# Bulk modulus, shear modulus and volume per atom of crystals that contain indium

For 10 crystals that contain indium, bulk modulus, shear modulus and volume per atom were calculated with PBE using VASP. The results are listed below.

```
crystal	bulk modulus (GPa)	shear modulus (GPa)	volume per atom (Å³)
Ga2In3As3P2 (R3m)	56	30	26.017
AlGaIn2N4 (P-42m)	149	75	13.456
InAu (rock salt)	61	9	23.835
Al2In2SbAs2P (Pmm2)	56	31	27.106
Ga3InSb4 (P-43m)	42	24	31.622
AlIn4SbP4 (Cm)	55	30	26.942
Ga4InP5 (Imm2)	72	46	21.879
GaIn3Sb4 (Cm)	38	20	34.857
In2SbAs (P3m1)	41	21	33.032
Sc3In2N5 (I4/mmm)	181	119	12.157
```

The table shows a tendency for bulk modulus to be lower where volume per atom is larger. Compare Al2In2SbAs2P and AlIn4SbP4: Al2In2SbAs2P has the larger volume per atom (27.106 Å³, 26.942 Å³), yet its bulk modulus of 56 GPa is higher than that of AlIn4SbP4, 55 GPa. The 5 entries that contain antimony have an average bulk modulus of 46 GPa, compared with 104 GPa for all other entries. At the top of the bulk modulus range is Sc3In2N5 with 181 GPa. At the bottom is GaIn3Sb4 with 38 GPa. Some of these crystals exist only on paper. Calculations of this kind cannot show whether all of them can be made.